**Computed density and volume per atom for elemental crystals**

For 15 elemental crystals, the density and volume per atom have been calculated with PBE, using VASP 6.6.1. The results are collected in the table below.

| crystal | structure | density (g/cm³) | volume per atom (Å³) |
|---|---|---|---|
| K | Cmmm | 0.65 | 100.46 |
| K | P1 | 0.88 | 74.07 |
| Ca | Ia-3d | 1.31 | 50.80 |
| Sr | Pm-3m | 2.55 | 57.13 |
| Br | fcc | 5.04 | 26.30 |
| Te | Cmce | 5.72 | 37.04 |
| Ge | P6_3mc | 5.90 | 20.44 |
| Sm | fcc | 6.54 | 38.17 |
| Zn | P-3m1 | 6.74 | 16.12 |
| In | fcc | 6.94 | 27.49 |
| Mo | C2/m | 9.66 | 16.50 |
| Pb | C2/m | 10.34 | 33.29 |
| Ru | Pm-3m | 10.59 | 15.85 |
| Ta | I4/mmm | 16.38 | 18.34 |
| Re | R-3c | 19.90 | 15.54 |

The values of volume per atom are bounded by those of K (Cmmm) and Re, at 100.46 Å³ and 15.54 Å³ respectively. Crystals with a higher density tend to have a smaller volume per atom, although the relation is not strict.

This does not hold for Sm and Br. The density is 6.54 g/cm³ for Sm and 5.04 g/cm³ for Br, while the volume per atom is 38.17 Å³ and 26.30 Å³, so the volume per atom of Sm is larger. Although Sm has the larger volume per atom, it is the denser of the two because its atoms are heavier on average, at 150 u against 80 u for Br.